Listed here are 14 films with (11-20) faces that contain sulfur together with their electron affinity, minimum direct gap and ionisation energy, each obtained from a PBE calculation in Quantum ESPRESSO 7.5.

```json
[
  {"crystal": "Ba2SO(11-20)", "crystal structure": "P3m1", "film": "4.6 Å", "electron affinity (eV)": 1.666, "minimum direct gap (eV)": 2.162, "ionisation energy (eV)": 3.79},
  {"crystal": "NaS(11-20)", "crystal structure": "P6_3/mmc", "film": "4.5 Å", "electron affinity (eV)": 2.109, "minimum direct gap (eV)": 1.826, "ionisation energy (eV)": 3.88},
  {"crystal": "Y2SO2(11-20)", "crystal structure": "P-3m1", "film": "5.7 Å", "electron affinity (eV)": 2.154, "minimum direct gap (eV)": 2.109, "ionisation energy (eV)": 4.19},
  {"crystal": "NaYS2(11-20)", "crystal structure": "R-3m", "film": "6.0 Å", "electron affinity (eV)": 2.871, "minimum direct gap (eV)": 1.682, "ionisation energy (eV)": 4.55},
  {"crystal": "NaSbSeS(11-20)", "crystal structure": "R3m", "film": "8.1 Å", "electron affinity (eV)": 3.024, "minimum direct gap (eV)": 1.656, "ionisation energy (eV)": 4.51},
  {"crystal": "MgZn3Te2S2(11-20)", "crystal structure": "P3m1", "film": "6.3 Å", "electron affinity (eV)": 3.405, "minimum direct gap (eV)": 2.107, "ionisation energy (eV)": 5.50},
  {"crystal": "MgZn2CdS4(11-20)", "crystal structure": "P3m1", "film": "4.0 Å", "electron affinity (eV)": 3.448, "minimum direct gap (eV)": 2.878, "ionisation energy (eV)": 6.33},
  {"crystal": "ZnS(11-20)", "crystal structure": "R3m", "film": "5.8 Å", "electron affinity (eV)": 3.568, "minimum direct gap (eV)": 2.592, "ionisation energy (eV)": 6.16},
  {"crystal": "Sn4PbTe2S3(11-20)", "crystal structure": "R3m", "film": "8.6 Å", "electron affinity (eV)": 3.589, "minimum direct gap (eV)": 1.003, "ionisation energy (eV)": 4.55},
  {"crystal": "Zn3Cd2S5(11-20)", "crystal structure": "R3m", "film": "7.9 Å", "electron affinity (eV)": 4.074, "minimum direct gap (eV)": 2.044, "ionisation energy (eV)": 6.12},
  {"crystal": "MgHgS2(11-20)", "crystal structure": "R3m", "film": "6.2 Å", "electron affinity (eV)": 4.153, "minimum direct gap (eV)": 1.795, "ionisation energy (eV)": 5.86},
  {"crystal": "Cd5Se4S(11-20)", "crystal structure": "R3m", "film": "8.7 Å", "electron affinity (eV)": 4.396, "minimum direct gap (eV)": 1.399, "ionisation energy (eV)": 5.80},
  {"crystal": "ZnHgS2(11-20)", "crystal structure": "R3m", "film": "8.1 Å", "electron affinity (eV)": 4.576, "minimum direct gap (eV)": 1.348, "ionisation energy (eV)": 5.92},
  {"crystal": "CuInS2(11-20)", "crystal structure": "P3m1", "film": "5.9 Å", "electron affinity (eV)": 4.576, "minimum direct gap (eV)": 0.489, "ionisation energy (eV)": 5.03}
]
```

There is a broad tendency for the ionisation energy to follow the electron affinity, so that a larger electron affinity mostly comes with a higher ionisation energy. Among the crystals that break the pattern are CuInS2(11-20) and MgZn2CdS4(11-20), where a larger electron affinity for CuInS2(11-20) (4.576 eV against 3.448 eV) goes with a lower ionisation energy (5.03 eV against 6.33 eV). A similar exception holds for Cd5Se4S(11-20) compared with ZnS(11-20): with 4.396 eV against 3.568 eV, Cd5Se4S(11-20) has the larger electron affinity, but its ionisation energy is lower, at 5.80 eV as opposed to 6.16 eV for ZnS(11-20). The 5 crystals that contain zinc have a mean ionisation energy of 6.01 eV, while the remaining ones average 4.68 eV. At 6.33 eV, the ionisation energy of MgZn2CdS4(11-20) is the highest listed, whereas that of Ba2SO(11-20), at 3.79 eV, is the lowest. A near match in electron affinity (3.568 eV for ZnS(11-20), 3.589 eV for Sn4PbTe2S3(11-20)) does not carry over to the ionisation energy, which is 6.16 eV for ZnS(11-20) and 4.55 eV for Sn4PbTe2S3(11-20).